Calculations with Stillinger-Weber, run in LAMMPS 22 Jul 2025, provide the maximum shift of a host atom and outward shift of the neighbours of the 10 point defects in crystals that contain cadmium in the table below.

| crystal | crystal structure | defect | max. shift of a host atom (Å) | mean outward shift of neighbours (Å) |
|---|---|---|---|---|
| Zn4CdS5 | R3m | Zn vacancy (site 1 of 4), cell of 29 atoms | 0.343 | -0.3 |
| ZnCd3S4 | P3m1 | Cd vacancy (site 2 of 3), cell of 31 atoms | 0.037 | 0.0 |
| ZnCd2SeS2 | P3m1 | Cd vacancy (next to 1 S and 3 Se), cell of 23 atoms | 0.402 | -0.3 |
| Cd3SeS2 | P31m | Se vacancy, cell of 35 atoms | 0.043 | 0.0 |
| Zn3Cd3Se2S4 | P3m1 | Cd vacancy (site 3 of 3), cell of 35 atoms | 0.441 | -0.3 |
| Zn5Cd3Se4S4 | Cm | Zn-on-Cd antisite (site 1 of 3), cell of 32 atoms | 0.114 | -0.1 |
| Cd3Hg3Te3Se2S | Cm | Te-on-Hg antisite (site 2 of 2), cell of 36 atoms | 0.176 | 0.1 |
| CdSe | zinc blende | Se vacancy, cell of 31 atoms | 0.000 | 0.0 |
| Cd3TeSeS | P3m1 | Te vacancy (site 2 of 2), cell of 35 atoms | 0.185 | -0.1 |
| Zn2Cd2TeS3 | Pmm2 | Cd vacancy (next to 2 S and 2 Te), cell of 31 atoms | 0.368 | -0.1 |

As a rule, the outward shift of the neighbours is smaller where the maximum shift of a host atom is larger. Compare the Te-on-Hg antisite in Cd3Hg3Te3Se2S with the Cd vacancy in ZnCd3S4: the maximum shift of a host atom is 0.176 Å for the Te-on-Hg antisite in Cd3Hg3Te3Se2S and 0.037 Å for the Cd vacancy in ZnCd3S4, while the outward shift of the neighbours is 0.1 Å and 0.0 Å. So the crystal with the larger maximum shift of a host atom here has the larger outward shift of the neighbours. If we average over the 6 crystals that contain zinc, we obtain a maximum shift of a host atom of 0.284 Å. The remaining crystals give 0.101 Å.